For this report I calculated the volume per atom and density of 14 crystals that contain lithium, using PBE in VASP 6.6.1, and the results are gathered in the table below. Unlike the other columns, the mean atomic mass comes straight from the formula rather than from the calculations.

| crystal | structure | mean atomic mass (u) | volume per atom (Å³) | density (g/cm³) |
|---|---|---|---|---|
| LiZn3F2 | R-3m | 40 | 18.48 | 3.6 |
| LiTlF3 | cubic perovskite | 54 | 11.68 | 7.6 |
| Li3GaAs2 | P6/mmm | 40 | 17.30 | 3.8 |
| LiZnF3 | R-3c | 26 | 11.23 | 3.8 |
| LiOs2 | Immm | 129 | 13.41 | 16.0 |
| LiY3 | I4/mmm | 68 | 29.85 | 3.8 |
| Li3Y | P6_3/mmc | 27 | 23.31 | 2.0 |
| LiSe3 | P4/mmm | 61 | 21.33 | 4.7 |
| LiH | P4_2/mmc | 4 | 10.25 | 0.6 |
| LiCl | Pmmm | 21 | 35.54 | 1.0 |
| LiGaI2 | P4mm | 83 | 42.85 | 3.2 |
| Li7B | Im-3m | 7 | 14.95 | 0.8 |
| LiTa2H2 | P-3m1 | 74 | 11.34 | 10.9 |
| Li3H2 | Pm-3m | 5 | 10.87 | 0.7 |

Of the crystals in the table, LiOs2 has the highest density (16.0 g/cm³) and LiH has the lowest density (0.6 g/cm³). The data suggest that the density tends to increase with the mean atomic mass, even if not every crystal follows this.

One exception concerns LiGaI2 and LiTlF3. The mean atomic mass is higher for LiGaI2 (83 u) than for LiTlF3 (54 u), while the density of LiGaI2, at 3.2 g/cm³, is lower than that of LiTlF3, at 7.6 g/cm³. Because density is the mean atomic mass divided by the volume per atom, the lower density of LiGaI2 follows from its larger volume per atom (42.85 Å³, against 11.68 Å³ for LiTlF3), which outweighs its heavier atoms.